## Survey of maximum atomic spin moment and gap between filled and empty levels in point defects in crystals that contain niobium

Here are 15 point defects in crystals that contain niobium with their maximum atomic spin moment and gap between filled and empty levels. Every value was computed with HSE06@PBE, and the runs were done in GPAW. Before these calculations, all structures had been relaxed with r2SCAN.

| crystal | crystal structure | defect | max. spin moment of an atom (μB) | gap between filled and empty levels (eV) |
|---|---|---|---|---|
| Nb2O5 | Pbam | F interstitial, cell of 29 atoms | 0.48 | 2.9 |
| KLiNb2O6 | C2 | Zr-doped, cell of 30 atoms | 0.29 | 2.7 |
| KNbO3 | R3m | Ru-doped, cell of 35 atoms | 1.76 | 2.4 |
| La2TaNbO8 | P2 | La vacancy (site 2 of 2), cell of 23 atoms | 0.34 | 2.1 |
| YNbO4 | C2/c | 3.12% N | 0.24 | 2.1 |
| Y2TaNbO8 | C2 | N-doped, cell of 24 atoms | 0.25 | 2.0 |
| LiNbO3 | R3c | N-doped, cell of 40 atoms | 0.27 | 2.0 |
| Rb3NbO8 | I-42m | F-doped, cell of 24 atoms | 0.21 | 1.9 |
| TaNbAl2O8 | Cm | 6.25% P | 0.25 | 1.7 |
| NbInO4 | P2/c | In vacancy, cell of 23 atoms | 0.68 | 1.5 |
| Lu2TaNbO8 | P2 | Lu vacancy (site 2 of 2), cell of 23 atoms | 0.31 | 1.4 |
| LaNbO4 | I4_1/a | Nb interstitial, cell of 25 atoms | 0.37 | 1.2 |
| NbSbO4 | Pna2_1 | Nb interstitial, cell of 49 atoms | 0.44 | 1.1 |
| NbS2I2 | – | 8.33% Te, sheet | 0.28 | 1.0 |
| Ta3NbN4O4 | Cm | 12.5% C | 0.17 | 0.6 |

The gap between filled and empty levels spans from 0.6 eV for Ta3NbN4O4 with 12.5% C up to 2.9 eV for the F interstitial in Nb2O5. There is no clear link between the gap between filled and empty levels and the maximum atomic spin moment in these results.